This table holds calculated gap between filled and empty levels and maximum atomic spin moment for 8 point defects in crystals that contain sulfur. The method was LDA, run in GPAW. Relaxation of the structures was done first, with PBEsol.

\begin{tabular}{lrrrr}
\hline
crystal & crystal structure & defect & gap between filled and empty levels (eV) & max. spin moment of an atom (μB) \\
\hline
ZnS & R3m & Zn vacancy (site 1 of 5), cell of 29 atoms & 0.00 & 0.0 \\
TeSO6 & R-3 & V-doped, cell of 32 atoms & 0.00 & 0.1 \\
Al2SeS & – & As-doped, sheet, cell of 36 atoms & 0.29 & 0.2 \\
Zn4SeS3 & P-43m & Ga-doped, cell of 32 atoms & 0.00 & 0.2 \\
Al2CdS4 & I-4 & Al vacancy (site 2 of 2), cell of 34 atoms & 0.08 & 0.3 \\
FePS3 & – & P vacancy, sheet, cell of 29 atoms & 0.19 & 0.5 \\
Mg3Zn3Se4S2 & P-4m2 & 8.33\% Fe & 0.03 & 3.1 \\
MnS & R-3m & Ag-doped, cell of 28 atoms & 0.00 & 3.8 \\
\hline
\end{tabular}

Sorting by the maximum atomic spin moment does not sort the gap between filled and empty levels in any clear way. The crystals that contain zinc number 3. They have a mean gap between filled and empty levels of 0.01 eV. For the rest it is 0.11 eV.